Below are the effective electron mass and band gap of 9 crystals that contain oxygen. None of these numbers are measured. They come from SCAN calculations done in VASP. Before these calculations, the structures had been relaxed with a different method, r2SCAN.

| crystal | structure | electron mass (mₑ) | band gap (eV) |
|---|---|---|---|
| ZrSiGeO6 | P2 | 0.7 | 5.062 |
| NaLiTaNbO6 | R3 | 1.3 | 3.740 |
| NaTeHO4 | P2_1/c | 0.6 | 2.878 |
| ZrHfGe2O8 | Amm2 | 0.3 | 1.503 |
| Ti2SnPb3O9 | Pmm2 | 0.6 | 2.491 |
| Si3Sn9O16 | C222 | 0.5 | 1.466 |
| Ba3HfGeO7 | I4mm | 0.6 | 2.900 |
| Ba2Sn3PbO9 | P4/mmm | 0.2 | 1.661 |
| ScGe3H3O6 | R3m | 0.9 | 2.219 |

At the top end of the band gap column sits ZrSiGeO6 with 5.062 eV. At the bottom end sits Si3Sn9O16 with 1.466 eV. If you compare effective electron masses and band gaps, the crystals with the larger effective electron masses mostly also have the larger band gaps. ScGe3H3O6 goes against this. Its effective electron mass is larger than that of Ba3HfGeO7 (0.9 mₑ against 0.6 mₑ), yet its band gap is smaller (2.219 eV against 2.900 eV). Ba2Sn3PbO9 and Si3Sn9O16 break the pattern as well. Although Si3Sn9O16 has the larger effective electron mass (0.5 mₑ, compared with 0.2 mₑ for Ba2Sn3PbO9), its band gap of 1.466 eV is smaller than the 1.661 eV of Ba2Sn3PbO9. Splitting the table helps here: the 3 crystals that contain tin average 1.873 eV in band gap, the others 3.050 eV.